### Band gap, density and volume per atom across crystals of space group I4_1/amd

Listed here are 10 crystals of space group I4_1/amd together with their band gap, density and volume per atom, each obtained from an r2SCAN+D3(BJ)-ATM calculation in the unnamed code.

```json
[
  {"crystal": "ThCl4", "band gap (eV)": 4.2, "density (g/cm³)": 4.6, "volume per atom (Å³)": 27.24},
  {"crystal": "Sc2C", "band gap (eV)": 0.0, "density (g/cm³)": 3.3, "volume per atom (Å³)": 17.20},
  {"crystal": "Sc2N", "band gap (eV)": 0.0, "density (g/cm³)": 3.6, "volume per atom (Å³)": 15.81},
  {"crystal": "Sc2O", "band gap (eV)": 0.0, "density (g/cm³)": 3.8, "volume per atom (Å³)": 15.34},
  {"crystal": "BiVO4", "band gap (eV)": 2.8, "density (g/cm³)": 6.3, "volume per atom (Å³)": 14.22},
  {"crystal": "SnO2", "band gap (eV)": 2.4, "density (g/cm³)": 6.2, "volume per atom (Å³)": 13.53},
  {"crystal": "ThSiO4", "band gap (eV)": 5.6, "density (g/cm³)": 6.7, "volume per atom (Å³)": 13.42},
  {"crystal": "TiO2", "band gap (eV)": 2.5, "density (g/cm³)": 3.9, "volume per atom (Å³)": 11.33},
  {"crystal": "HfSiO4", "band gap (eV)": 6.0, "density (g/cm³)": 7.0, "volume per atom (Å³)": 10.73},
  {"crystal": "BSbO4", "band gap (eV)": 2.5, "density (g/cm³)": 6.1, "volume per atom (Å³)": 8.94}
]
```

The band gap and the density move largely in step, and a higher density is found mostly among the crystals whose band gap is larger. Compare ThCl4 with SnO2. The former has the larger band gap, 4.2 eV against 2.4 eV, but its density is lower, 4.6 g/cm³ against 6.2 g/cm³.